## Computed band gap and mean nearest-neighbour distance across crystals of space group I-42d that contain nitrogen

The band gap and mean nearest-neighbour distance of 15 crystals of space group I-42d that contain nitrogen were computed in VASP 6.6.1 at the PBEsol level and are listed here. Unlike the other columns, the mean atomic mass follows directly from the formula.

\begin{tabular}{lrrr}
\hline
crystal & band gap (eV) & mean atomic mass (u) & mean nearest-neighbour distance (Å) \\
\hline
In2AsN & 0.00 & 79.64 & 2.2968 \\
CdGeN2 & 0.85 & 53.26 & 1.9637 \\
MgSnN2 & 1.03 & 42.76 & 2.0799 \\
Zr2SiN4 & 1.28 & 38.08 & 1.8409 \\
Hf2SiN4 & 1.45 & 63.01 & 1.8371 \\
Hf2GeN4 & 1.53 & 69.38 & 1.9194 \\
AgPN2 & 1.97 & 41.71 & 1.8223 \\
MgHfN2 & 2.43 & 57.70 & 2.0644 \\
MgGeN2 & 2.60 & 31.24 & 1.9247 \\
ScAlN2 & 2.62 & 24.99 & 1.9579 \\
HfSi2N4 & 3.10 & 41.53 & 1.7860 \\
Si2GeN4 & 3.26 & 26.40 & 1.7592 \\
MgSiN2 & 3.36 & 20.10 & 1.8397 \\
CaCN2 & 3.64 & 20.03 & 1.5033 \\
MgCN2 & 4.08 & 16.08 & 1.4326 \\
\hline
\end{tabular}

In most pairs, the crystal with the higher mean atomic mass has the smaller band gap. MgHfN2 and Zr2SiN4 run against this tendency: MgHfN2 has the higher mean atomic mass (57.70 u against 38.08 u), yet its band gap is larger, 2.43 eV against 1.28 eV. The largest band gap in the table belongs to MgCN2, at 4.08 eV, and the smallest to In2AsN, at 0.00 eV.